This table brings together 6 crystals of space group Amm2 that contain molybdenum and reports their bulk modulus, shear modulus and mean nearest-neighbour distance, which we compute with SevenNet-l3i5 in SevenNet. The calculations play no part in the mean atomic mass, which the formula already gives.

```
crystal      bulk modulus (GPa)  shear modulus (GPa)  mean nearest-neighbour distance (Å)  mean atomic mass (u)
TaNbW2Mo2                 254.5                57.18                               2.7380                 138.9
WMoSi3Ge                  214.4                92.68                               2.6362                  72.8
Li4Fe3MoP4                 73.2                33.23                               2.3767                  34.6
TiCo4Mo5Si6               204.6                62.21                               2.3437                  58.2
Ta2MoCN2                  331.1                73.51                               2.0595                  83.0
Mg2CrMoO8                  56.7                34.41                               1.7803                  27.0
```

At the top of the range in shear modulus stands WMoSi3Ge with 92.68 GPa. At the bottom stands Li4Fe3MoP4 with 33.23 GPa. Crystals with a higher bulk modulus tend to have a higher shear modulus as well. One exception involves TaNbW2Mo2 and WMoSi3Ge. Although TaNbW2Mo2 has the higher bulk modulus, with 254.5 GPa against 214.4 GPa, its shear modulus of 57.18 GPa is lower than that of WMoSi3Ge, 92.68 GPa.